Calculations with revPBE in GPAW were performed for 12 crystals of space group R-3, and the resulting minimum direct gaps are collected in the table below. Relaxation of the crystal structures had been carried out with PBEsol in advance. The values of the mean atomic mass follow directly from the chemical formula and are not calculated results.

| crystal | minimum direct gap (eV) | mean atomic mass (u) |
|---|---|---|
| Si3GeO8 | 2.910 | 24 |
| NaAsF6 | 5.569 | 26 |
| SiSn3O8 | 1.484 | 43 |
| Li8HfO6 | 5.862 | 22 |
| CsBrF6 | 4.071 | 41 |
| ZnSnO3 | 1.644 | 46 |
| Li8SnO6 | 4.253 | 18 |
| CaMgC2O6 | 5.565 | 18 |
| LaMg2TaO6 | 4.474 | 46 |
| CsNbF6 | 5.705 | 42 |
| Li8TiO6 | 3.631 | 13 |
| Li8ZrO6 | 5.289 | 16 |

In this set of crystals, the minimum direct gap shows no clear dependence on the mean atomic mass. For the 3 crystals that contain tin, the mean minimum direct gap is 2.460 eV. For the remaining crystals it is 4.786 eV.

In this set, the minimum direct gap is largest for Li8HfO6 and smallest for SiSn3O8, with values of 5.862 eV and 1.484 eV. Along Li8TiO6 3.631 eV, Li8ZrO6 5.289 eV, Li8HfO6 5.862 eV, where only one element moves down its group, each step is accompanied by a rise in the minimum direct gap.